# Table of degree of spin polarisation near the Fermi level and net spin moment per atom for crystals that contain manganese

We calculated the degree of spin polarisation near the Fermi level and net spin moment per atom of 9 crystals that contain manganese with PBEsol in Quantum ESPRESSO 7.5. The results are collected in the table below. The crystal structures were relaxed beforehand with a different method, PBE. Only the mean atomic mass does not come from the calculations. It is computed from the formula.

```
crystal             degree of spin polarisation (%)  net moment per atom (μB)  mean atomic mass (u)
Mn3AsC (Pm-3m)                                   18                     0.614                    50
MnSnSe3 (R3)                                     13                     0.694                    82
Mn2SbAsO6 (R3m)                                 100                     0.800                    40
Sr2VMnO6 (P4/mmm)                                23                     0.298                    38
MnFe3Ni2Pd2 (P4mm)                               58                     1.786                    69
MnAu4 (I4/m)                                      8                     0.836                   169
Mn6FePd (Pm-3)                                   14                     0.596                    61
Mn2FeSnC (P4/mmm)                                13                     0.721                    59
Sr2MnCoO6 (P4/mmm)                               11                     0.557                    39
```

The table shows a tendency for the mean atomic mass to increase with the net spin moment per atom. Some crystals do not fit this tendency. Compare Mn2SbAsO6 and Mn6FePd. Mn2SbAsO6 has the larger net spin moment per atom, 0.800 μB against 0.596 μB. Its mean atomic mass, however, is lower: 40 u against 61 u. The largest net spin moment per atom in the table belongs to MnFe3Ni2Pd2 (1.786 μB), and the smallest to Sr2VMnO6 (0.298 μB). If we take the 3 crystals that contain iron, their average net spin moment per atom is 1.034 μB. The remaining crystals average 0.633 μB.